### Gap between filled and empty levels and maximum atomic spin moment of point defects in crystals that contain zinc

Calculations with PBE0@PBE in GPAW yielded the gap between filled and empty levels and maximum atomic spin moment of 7 point defects in crystals that contain zinc, which are listed below. Prior to these calculations, the geometries were relaxed with PBE.

| crystal | crystal structure | defect | gap between filled and empty levels (eV) | max. spin moment of an atom (μB) |
|---|---|---|---|---|
| ZnAl2Se4 | I-4 | Al vacancy (site 1 of 2), cell of 34 atoms | 1.174 | 0.238 |
| MgZnSeS | Pmm2 | As-doped, cell of 32 atoms | 1.917 | 0.244 |
| MgZnF4 | P-42_1m | Sb-doped, cell of 24 atoms | 2.221 | 0.326 |
| ZnBeO2 | I-42d | Au-doped, cell of 40 atoms | 2.258 | 0.393 |
| MgZnSi2N4 | P2_1 | 6.25% C | 2.563 | 0.201 |
| MgZnO2 | Cm | 8.33% N | 2.569 | 0.255 |
| ZnBe3O4 | Amm2 | N-doped, cell of 32 atoms | 3.414 | 0.258 |

In the present data, the gap between filled and empty levels gives no reliable indication of the maximum atomic spin moment. Of all entries, Au-doped ZnBeO2 shows the largest maximum atomic spin moment, 0.393 μB, and MgZnSi2N4 with 6.25% C the smallest, 0.201 μB.